The 9 point defects in crystals that contain titanium below are listed with their maximum atomic spin moment, maximum shift of a host atom and defect formation energy, computed by PBE+D3(BJ) in VASP.

\begin{tabular}{lrrrrr}
\hline
crystal & crystal structure & defect & max. spin moment of an atom (μB) & max. shift of a host atom (Å) & defect formation energy (eV) \\
\hline
TiMoTeS3 & P3m1 & S vacancy (site 2 of 3), cell of 23 atoms & 0.000 & 0.768 & 1.752 \\
Ti2Sn2SeS7 & P3m1 & Ti vacancy (next to 6 S), cell of 35 atoms & 0.001 & 0.760 & 5.351 \\
TiCl3 & P6\_3/mcm & C interstitial, cell of 25 atoms & 0.002 & 0.935 & 3.431 \\
TiSnSe4 & P3m1 & Sn interstitial, cell of 25 atoms & 0.061 & 0.270 & 0.323 \\
TiSnS4 & P-3m1 & S vacancy (next to 3 Ti), cell of 23 atoms & 0.489 & 0.276 & 2.573 \\
Hf2TiS6 & P-3m1 & S vacancy (site 2 of 3), cell of 35 atoms & 0.505 & 0.271 & 2.613 \\
TiWTe2S2 & P-6m2 & Ti-on-Te antisite, cell of 24 atoms & 0.518 & 0.237 & 1.041 \\
ZrTiBr3Cl3 & P31m & Ti interstitial, cell of 25 atoms & 1.600 & 0.244 & 1.026 \\
TiVI6 & P-31m & H interstitial, cell of 25 atoms & 2.124 & 0.234 & 0.934 \\
\hline
\end{tabular}

Of the crystals listed, the H interstitial in TiVI6 has the largest maximum atomic spin moment (2.124 μB) and the S vacancy in TiMoTeS3 the smallest (0.000 μB). A larger maximum shift of a host atom mostly goes with a smaller maximum atomic spin moment in these crystals. The trend does not hold for the C interstitial in TiCl3 relative to the S vacancy in TiMoTeS3: maximum shift of a host atom 0.935 Å against 0.768 Å, maximum atomic spin moment 0.002 μB against 0.000 μB. The crystal with the larger maximum shift of a host atom thus has the larger maximum atomic spin moment. The maximum shift of a host atom of the Ti-on-Te antisite in TiWTe2S2, 0.237 Å, is close to that of the H interstitial in TiVI6, 0.234 Å. Their maximum atomic spin moment differs markedly, 0.518 μB against 2.124 μB.

Defects: neutral. Reference for exchanged atoms: the pure elements.